## Longitudinal speed of sound and shear modulus of crystals of three elements

Calculated data: longitudinal speed of sound and shear modulus of 9 crystals of three elements. Method: SevenNet-l3i5. Program: SevenNet 0.13.0.

```
crystal   structure  longitudinal speed of sound (km/s)  shear modulus (GPa)
NaAuO          Cmme                                2.73                    6
Zn5HgTe6       P3m1                                3.36                   18
Al4NiRu        R-3m                                5.10                   19
Mg2Hg3O5       Imm2                                3.93                   20
V6AlIn         Pm-3                                5.29                   26
ThSO         P4/nmm                                4.83                   56
TiVSi4         F222                                7.34                   67
NbGaO4       P2_1/c                                7.43                   84
Sc4GaN5      I4/mmm                                8.82                  126
```

- Sc4GaN5 has the highest shear modulus in the table, 126 GPa. NaAuO has the lowest shear modulus, 6 GPa.
- There is a tendency here. Crystals with a higher longitudinal speed of sound usually have a higher shear modulus.
- An example that breaks the trend is Al4NiRu, whose longitudinal speed of sound of 5.10 km/s is higher than the 3.93 km/s of Mg2Hg3O5, but whose shear modulus of 19 GPa is lower than the 20 GPa of Mg2Hg3O5.